# Computed mean nearest-neighbour distance, effective hole mass and effective electron mass of crystals that contain zinc

For 9 crystals that contain zinc, we calculated mean nearest-neighbour distance, effective hole mass and effective electron mass with vdW-DF-cx as implemented in SIESTA 5.4.2, and the results are collected below.

```
crystal	structure	mean nearest-neighbour distance (Å)	hole mass (mₑ)	electron mass (mₑ)
ZnHgSeS	R3m	2.4298	0.10	0.04
ZnCdAs4	F222	2.5448	0.22	0.07
Zn6Se5S	P3m1	2.4431	0.30	0.11
Zn5TeSeS3	C222	2.4113	0.37	0.13
Mg2Zn3Te4Se	R3m	2.6300	0.30	0.13
MgZn4Se2S3	R3m	2.3901	0.37	0.15
MgZn5O6	Cm	1.9792	0.62	0.20
Mg5Zn2O7	Immm	2.1258	1.61	0.30
ZnSn3O4	P4mm	2.1694	0.96	0.43
```

Looking at the mean nearest-neighbour distance, Mg2Zn3Te4Se sits at the top with 2.6300 Å, while MgZn5O6 is at the bottom with 1.9792 Å. On the whole, a crystal with a larger mean nearest-neighbour distance usually has a smaller effective hole mass. Look at Mg2Zn3Te4Se and ZnHgSeS to see that the rule is not strict: Mg2Zn3Te4Se has a larger mean nearest-neighbour distance (2.6300 Å against 2.4298 Å), but a larger effective hole mass (0.30 mₑ against 0.10 mₑ).